### Calculated outward shift of the neighbours and defect formation energy of point defects in crystals that contain tellurium

This table summarizes outward shift of the neighbours and defect formation energy of 13 point defects in crystals that contain tellurium, as computed at the rev-vdW-DF2 level with VASP 6.6.1.

```
crystal      crystal structure                                                      defect  mean outward shift of neighbours (Å)  defect formation energy (eV)
Sc2Ge2Te5                P-3m1                         Te-on-Sc antisite, cell of 36 atoms                                 0.189                           3.1
AlBiSb2Te5                P3m1           Sb-on-Te antisite (site 4 of 5), cell of 36 atoms                                −0.060                           0.2
Mo2Te3S                   P3m1                  Te vacancy (site 2 of 3), cell of 23 atoms                                −0.091                           2.5
W2TeSe3                  P-3m1                                Te vacancy, cell of 35 atoms                                −0.136                           2.0
MoTeSe                      Cm                  Te vacancy (site 4 of 4), cell of 23 atoms                                −0.064                           2.7
Hf3Te3Se2S                P3m1                          Se-on-S antisite, cell of 36 atoms                                 0.039                           0.5
WMoTe2S2                 P-6m2                                 W vacancy, cell of 23 atoms                                 0.070                           5.3
Mo2TeSe3                  P3m1                         Se-on-Te antisite, cell of 24 atoms                                −0.033                          −0.8
W3MoTe4Se4                P3m1                  Se vacancy (site 4 of 4), cell of 35 atoms                                −0.043                           3.6
Mo4TeSe5S2                P3m1           Mo-on-Se antisite (site 3 of 5), cell of 36 atoms                                −0.132                           4.5
Nb2W2Te3Se5               P3m1                  Se vacancy (site 3 of 5), cell of 35 atoms                                −0.117                           3.5
Sn2TeS3                   P3m1  Te-on-Sn antisite (next to 3 S and 3 Te), cell of 24 atoms                                 0.062                           0.9
WMoTe4                   P-6m2                         Te-on-Mo antisite, cell of 24 atoms                                 0.271                           3.3
```

Across these crystals, defect formation energy does not follow outward shift of the neighbours in any evident way. A mean outward shift of the neighbours of −0.069 Å is found for the 7 crystals that contain selenium. The remaining crystals average 0.074 Å. Outward shifts of the neighbours range from −0.136 Å for the Te vacancy in W2TeSe3 to 0.271 Å for the Te-on-Mo antisite in WMoTe4.